**Results for crystals of space group P6/mmm: shear modulus, bulk modulus and mean nearest-neighbour distance**

This table gives the shear modulus, bulk modulus and mean nearest-neighbour distance of 12 crystals of space group P6/mmm. The values are results of calculations with PBEsol in CP2K.

| crystal | shear modulus (GPa) | bulk modulus (GPa) | mean nearest-neighbour distance (Å) |
|---|---|---|---|
| SrIn2 | 22.06 | 33 | 3.11 |
| SrGa2 | 33.45 | 45 | 2.80 |
| Zr | 42.69 | 101 | 2.97 |
| Hf | 64.46 | 113 | 2.93 |
| Ti | 61.40 | 121 | 2.68 |
| In2Ni3Au | 46.69 | 129 | 2.58 |
| YB2 | 159.32 | 171 | 2.16 |
| TiB2 | 270.55 | 264 | 1.95 |
| VB2 | 253.68 | 300 | 1.91 |
| TaB2 | 216.08 | 312 | 1.99 |
| MoB2 | 170.08 | 319 | 1.96 |
| WB2 | 162.46 | 339 | 1.96 |

At the top of the range lies WB2, with a bulk modulus of 339 GPa. At the bottom lies SrIn2, with 33 GPa. Crystals with a higher bulk modulus tend to have a smaller mean nearest-neighbour distance. The rule is not strict. Compare WB2 and VB2. The bulk modulus of WB2 is higher, at 339 GPa against 300 GPa. Yet its mean nearest-neighbour distance is larger: 1.96 Å against 1.91 Å. On average, the bulk modulus is 284 GPa for the 6 crystals that contain boron, and 90 GPa for the rest.